We calculate the density of states near the Fermi level, degree of spin polarisation near the Fermi level and maximum atomic spin moment of 6 crystals of space group P-3m1 with LAK, using VASP, and collect the results in the table below. A relaxation with r2SCAN precedes these calculations and fixes the structures. The mean atomic mass does not come from the calculations. It follows from the formula.

```
crystal   mean atomic mass (u)  DOS within 0.2 eV of the Fermi level (states/eV per atom)  degree of spin polarisation (%)  max. spin moment of an atom (μB)
Cr3NiPb4                 130.4                                                        0.6                             10.3                             3.846
Cr3NiBi4                 131.3                                                        0.4                             54.5                             3.708
Cr3NiSb4                  87.7                                                        0.3                             64.1                             3.531
Co5Pd                     66.8                                                        0.7                             64.8                             2.045
Cr3NiAs4                  64.3                                                        0.3                             73.3                             3.343
K2IrF6                    42.7                                                        0.8                            100.0                             0.717
```

Among the crystals, Cr3NiPb4 reaches the largest maximum atomic spin moment with 3.846 μB, while K2IrF6 shows the smallest maximum atomic spin moment with 0.717 μB. The degree of spin polarisation near the Fermi level and the maximum atomic spin moment tend to run in opposite directions: where the degree of spin polarisation near the Fermi level is higher, the maximum atomic spin moment is usually smaller. A comparison of Cr3NiAs4 and Co5Pd runs against this tendency. Cr3NiAs4 has the higher degree of spin polarisation near the Fermi level of the two (73.3 % against 64.8 %), while its maximum atomic spin moment (3.343 μB) is larger than that of Co5Pd (2.045 μB).